This table collects calculated density, volume per atom and band gap for 6 crystals of space group P-3m1 that contain platinum, obtained with r2SCAN+rVV10 in the unnamed code.

```
crystal  density (g/cm³)  volume per atom (Å³)  band gap (eV)
Al3Pt2             9.880                15.835           0.00
PtSnTe4            8.125                28.074           0.00
PtSnSe4            7.313                23.830           0.18
NbPt3S8            6.592                19.619           0.00
Pt2SnS6            6.423                20.143           0.78
K2PtC2             4.254                23.210           1.04
```

The band gap and the density tend to move in opposite directions: a larger band gap usually goes with a lower density. PtSnSe4 goes against this tendency: its band gap is larger than that of NbPt3S8 (0.18 eV against 0.00 eV), yet its density is higher (7.313 g/cm³ against 6.592 g/cm³).